# Table of lattice parameter a, density and band gap, crystals with the half-Heusler structure

We calculated lattice parameter a, density and band gap for 13 crystals with the half-Heusler structure. The runs used r2SCAN+rVV10 in VASP. Results are in the table. The mean atomic mass is not a calculated result. It follows from the formula.

```
crystal,a (Å),density (g/cm³),mean atomic mass (u),band gap (eV)
LiMgP,5.972,1.9,20.74,1.852
NaZnN,5.254,4.7,34.13,0.000
VCoSi,5.372,5.9,45.99,0.807
LaOF,5.721,6.2,57.97,5.356
NbCoSi,5.587,6.9,59.97,1.080
TiCoAs,5.558,7.0,60.57,1.454
TiPdGe,5.908,7.3,75.64,0.758
LiHgAs,6.290,7.5,94.15,0.000
TiCoSb,5.842,7.6,76.19,1.187
ZnAgN,5.415,7.8,62.42,0.000
InNiSn,6.147,8.4,97.41,0.000
InAuSn,6.601,9.9,143.50,0.000
TiPtGe,5.938,10.0,105.19,1.102
```

Sorting by density roughly sorts by mean atomic mass too. A higher density mostly means a higher mean atomic mass. ZnAgN and LiHgAs do not fit. With 7.8 g/cm³ against 7.5 g/cm³, ZnAgN has the higher density. Its mean atomic mass, 62.42 u, is nonetheless lower than that of LiHgAs, 94.15 u. Density is mean atomic mass divided by volume per atom. LiHgAs has the heavier atoms, but its volume per atom is 20.74 Å³, against 13.23 Å³ for ZnAgN. That makes LiHgAs the less dense one.